A look at maximum shift of a host atom and defect formation energy in point defects in crystals that contain germanium

Collected below are 12 point defects in crystals that contain germanium and their maximum shift of a host atom and defect formation energy, each value the result of a PBE calculation in GPAW.

```
crystal	crystal structure	defect	max. shift of a host atom (Å)	defect formation energy (eV)
Si5Ge2Sn	R3m	Ge-on-Sn antisite, cell of 32 atoms	0.13	-0.44
SiGe2Sn	Cm	Si-on-Ge antisite (site 4 of 4), cell of 32 atoms	0.05	0.09
Ge2Sn	P3m1	Ge-on-Sn antisite (site 2 of 2), cell of 24 atoms	0.13	0.13
Ti2SiGe	Pmmm	H interstitial, cell of 33 atoms	0.18	0.82
Si3Ge5	P-42m	Si vacancy (site 1 of 2), −1% biaxial strain in the (001) plane, cell of 31 atoms	0.36	2.52
Ge5Sn	P3m1	Ge interstitial, cell of 25 atoms	0.15	2.59
SiGe	Pm	Si vacancy (site 4 of 4), cell of 31 atoms	0.58	2.81
Si3Ge	P3m1	Si vacancy (next to 1 Ge and 3 Si), −1.5% biaxial strain in the (0001) plane, cell of 35 atoms	0.42	3.00
SiGe3	C2/m	Si interstitial, cell of 33 atoms	1.52	3.12
TiPtGe	half-Heusler	Pt vacancy, cell of 23 atoms	0.20	3.15
Si5Ge	P3m1	Si vacancy (site 7 of 10), cell of 35 atoms	0.25	3.37
SiGeS4	I-4	Si vacancy, cell of 29 atoms	0.93	3.53
```

The Si interstitial in SiGe3 tops the list for maximum shift of a host atom with 1.52 Å, while the Si-on-Ge antisite in SiGe2Sn comes last with 0.05 Å. By and large, the higher the defect formation energy, the larger the maximum shift of a host atom. Not every pair fits. With a defect formation energy of 3.15 eV, the Pt vacancy in TiPtGe is ahead of the Si vacancy in SiGe at 2.81 eV, but its maximum shift of a host atom of 0.20 Å is smaller than the 0.58 Å of the Si vacancy in SiGe. The 4 crystals that contain tin have a mean maximum shift of a host atom of 0.12 Å, the others one of 0.56 Å.

The defects are taken as neutral, with energies for atoms exchanged with the pure elements.